## Table of densities of states near the Fermi level for crystals that contain platinum

I calculated the densities of states near the Fermi level for 7 crystals that contain platinum with rSCAN, using VASP, and list the results below. The geometries come from a prior relaxation with PBE. Unlike the other columns, the mean atomic mass is fixed by the formula.

```json
[
  {"crystal": "Pt2Ir2Si3Ge", "structure": "Pm", "DOS within 0.2 eV of the Fermi level (states/eV per atom)": 0.139, "mean atomic mass (u)": 116.44},
  {"crystal": "NiAgPt2", "structure": "P4/mmm", "DOS within 0.2 eV of the Fermi level (states/eV per atom)": 0.750, "mean atomic mass (u)": 139.18},
  {"crystal": "PtBi2", "structure": "P31m", "DOS within 0.2 eV of the Fermi level (states/eV per atom)": 0.395, "mean atomic mass (u)": 204.35},
  {"crystal": "Ni4PdPt", "structure": "R-3m", "DOS within 0.2 eV of the Fermi level (states/eV per atom)": 1.430, "mean atomic mass (u)": 89.38},
  {"crystal": "PdPt3Si4", "structure": "Pm", "DOS within 0.2 eV of the Fermi level (states/eV per atom)": 0.229, "mean atomic mass (u)": 100.50},
  {"crystal": "Fe2Co3Pt3", "structure": "P-4m2", "DOS within 0.2 eV of the Fermi level (states/eV per atom)": 0.621, "mean atomic mass (u)": 109.22},
  {"crystal": "PdPtGe", "structure": "Pm", "DOS within 0.2 eV of the Fermi level (states/eV per atom)": 0.224, "mean atomic mass (u)": 124.71}
]
```

For these crystals, mean atomic mass and density of states near the Fermi level appear unrelated. At the top end of density of states near the Fermi level is Ni4PdPt with 1.430 states/eV per atom. At the bottom end is Pt2Ir2Si3Ge with 0.139 states/eV per atom.